Calculated maximum atomic spin moment and gap between filled and empty levels of nitrogen vacancies in crystals that contain nitrogen

The table below holds the maximum atomic spin moment and gap between filled and empty levels for 7 nitrogen vacancies in crystals that contain nitrogen. All values are computed with LAK in VASP. The structures used here had already been relaxed with PBEsol.

| crystal | crystal structure | defect | max. spin moment of an atom (μB) | gap between filled and empty levels (eV) |
|---|---|---|---|---|
| Si3N4 | P6_3/m | N vacancy (site 1 of 2), cell of 27 atoms | 0.1 | 0.000 |
| Si5GeN8 | Pm | N vacancy (site 1 of 8), cell of 27 atoms | 0.2 | 0.798 |
| Ge2SiN4 | I-42d | N vacancy, cell of 27 atoms | 0.2 | 0.628 |
| GaAlN2 | P-4m2 | N vacancy, cell of 31 atoms | 0.2 | 0.476 |
| Al3GaB2N6 | Cm | N vacancy (site 6 of 6), cell of 35 atoms | 0.3 | 0.217 |
| Si3Ge3N8 | R3 | N vacancy (next to 2 Ge and 1 Si), cell of 27 atoms | 0.2 | 0.762 |
| Si2GeN4 | Cc | N vacancy (site 2 of 4), cell of 27 atoms | 0.2 | 0.943 |

I find the largest gap between filled and empty levels for the N vacancy in Si2GeN4 (0.943 eV) and the smallest gap between filled and empty levels for the N vacancy in Si3N4 (0.000 eV). The maximum atomic spin moment and the gap between filled and empty levels do not follow each other in any clear way here. I split the table into the 4 crystals that contain germanium and the others. The mean gap between filled and empty levels is 0.783 eV for the first group and 0.231 eV for the second.